Band gap and surface energy across films that contain barium

Below are 14 films that contain barium with their band gap and surface energy, all computed at the r2SCAN level using VASP 6.6.1.

| crystal | crystal structure | film | band gap (eV) | surface energy (J/m²) |
|---|---|---|---|---|
| Ba2CuO3(100) | Immm | 5.6 Å | 0.0 | 1.420 |
| BaRu2As2(101) | I4/mmm | 7.8 Å | 0.0 | 1.339 |
| BaPt4Si4(100) | I4/m | 12.7 Å | 0.0 | 1.268 |
| BaSi2(001) | P4_332 | 11.7 Å | 0.0 | 0.791 |
| BaAlGeF(101) | P4/nmm | 15.5 Å | 0.0 | 0.708 |
| BaZn2P2(100) | I4/mmm | 4.0 Å | 1.6 | 0.662 |
| Ba2S3(110) | I4_1md | 6.2 Å | 2.0 | 0.531 |
| BaSrF4(100) | P4/nmm | 4.2 Å | 6.6 | 0.503 |
| BaH2(100) | Pnma | 13.3 Å | 3.2 | 0.430 |
| Ba2Sr7(10-11) | P-3m1 | 10.5 Å | 0.0 | 0.389 |
| BaO2(001) | I4/mmm | 10.1 Å | 2.9 | 0.342 |
| BaCl2(111) | fluorite | 8.4 Å | 6.1 | 0.215 |
| BaTeO3(001) | P2_1/m | 13.5 Å | 3.0 | 0.207 |
| CsBaI3(100) | Pnma | 9.1 Å | 4.1 | 0.125 |

Across the table, band gap and surface energy mostly move in opposite directions, a larger band gap usually meaning a lower surface energy. Compare BaSrF4(100) and BaTeO3(001): BaSrF4(100) has the larger band gap, 6.6 eV against 3.0 eV, yet its surface energy of 0.503 J/m² is higher than the 0.207 J/m² found for BaTeO3(001). The highest surface energy in the table belongs to Ba2CuO3(100) (1.420 J/m²), the lowest to CsBaI3(100) (0.125 J/m²).